This table covers 6 films that contain sodium. It shows minimum direct gap, electron affinity and ionisation energy. These were computed with PBEsol, using SIESTA 5.4.2. The crystal structures were relaxed beforehand with r2SCAN.

```
crystal	crystal structure	film	minimum direct gap (eV)	electron affinity (eV)	ionisation energy (eV)
K2NaAlF6(110)	Fm-3m	5.7 Å	5.73	1.474	7.20
NaS(11-20)	P6_3/mmc	4.5 Å	1.88	1.722	3.54
Na2HfZnO4(010)	C2/m	6.3 Å	2.70	2.428	4.87
NaSb(001)	P2_1/c	16.4 Å	0.78	2.466	3.17
NaSnP(11-20)	P6_3mc	7.9 Å	0.97	2.485	3.45
NaBiO3(11-20)	R-3	8.4 Å	0.86	5.773	6.62
```

The largest minimum direct gap in the table belongs to K2NaAlF6(110). The smallest belongs to NaSb(001). Sort the crystals by minimum direct gap. The electron affinity then mostly falls along the list. So a larger minimum direct gap tends to go with a smaller electron affinity. The tendency does not hold for Na2HfZnO4(010) and NaS(11-20). The minimum direct gap is 2.70 eV for Na2HfZnO4(010) and 1.88 eV for NaS(11-20). The electron affinity is 2.428 eV for Na2HfZnO4(010) and 1.722 eV for NaS(11-20), so larger for Na2HfZnO4(010).